### Crystals that contain indium: minimum direct gap, mean nearest-neighbour distance and density

Calculations with WC in Quantum ESPRESSO 7.5 gave the minimum direct gap, mean nearest-neighbour distance and density of 7 crystals that contain indium, which are collected in the table.

| crystal | minimum direct gap (eV) | mean nearest-neighbour distance (Å) | density (g/cm³) |
|---|---|---|---|
| InBO3 (R-3c) | 3.3 | 1.54 | 5.51 |
| GaInCu2O4 (P-3m1) | 1.0 | 1.90 | 6.37 |
| Ga3InN4 (P-43m) | 0.9 | 1.99 | 6.38 |
| GaInP2 (P3m1) | 0.6 | 2.42 | 4.50 |
| GaInAsP (Pmm2) | 0.2 | 2.45 | 5.03 |
| Al2InAs3 (P3m1) | 0.8 | 2.48 | 4.45 |
| Al2InSb3 (P3m1) | 0.7 | 2.69 | 4.78 |

A higher density mostly goes together with a smaller mean nearest-neighbour distance in this table. Against the tendency, Ga3InN4 shows a higher density than InBO3 (6.38 g/cm³ against 5.51 g/cm³) together with a larger mean nearest-neighbour distance (1.99 Å against 1.54 Å). The density ranges from 4.45 g/cm³ for Al2InAs3 to 6.38 g/cm³ for Ga3InN4.